Calculated transverse speed of sound, shear modulus and density of crystals that contain iron

For 6 crystals that contain iron, the table gives the transverse speed of sound, shear modulus and density as we calculate them with PBEsol, using VASP 6.6.1.

| crystal | structure | transverse speed of sound (km/s) | shear modulus (GPa) | density (g/cm³) |
|---|---|---|---|---|
| NbFeBi | half-Heusler | 2.4 | 62.1 | 10.965 |
| Nb4FeRu3Sb4 | P-43m | 2.9 | 74.2 | 9.052 |
| Mn2FeNi | P4/mmm | 3.2 | 82.9 | 8.294 |
| TiFe | CsCl type | 3.8 | 101.9 | 6.972 |
| NbFeP | half-Heusler | 4.0 | 113.5 | 7.176 |
| MnAlFe2 | Heusler | 4.5 | 148.5 | 7.320 |

Of all entries, NbFeBi shows the highest density (10.965 g/cm³) and TiFe the lowest density (6.972 g/cm³). In most cases, a higher density goes with a lower shear modulus. The tendency does not hold for MnAlFe2 and TiFe. Although MnAlFe2 has the higher density of the two, 7.320 g/cm³ against 6.972 g/cm³, its shear modulus of 148.5 GPa is higher than the 101.9 GPa of TiFe. Among the crystals that contain niobium, 3 in all, the mean density is 9.064 g/cm³. For the rest it is 7.529 g/cm³.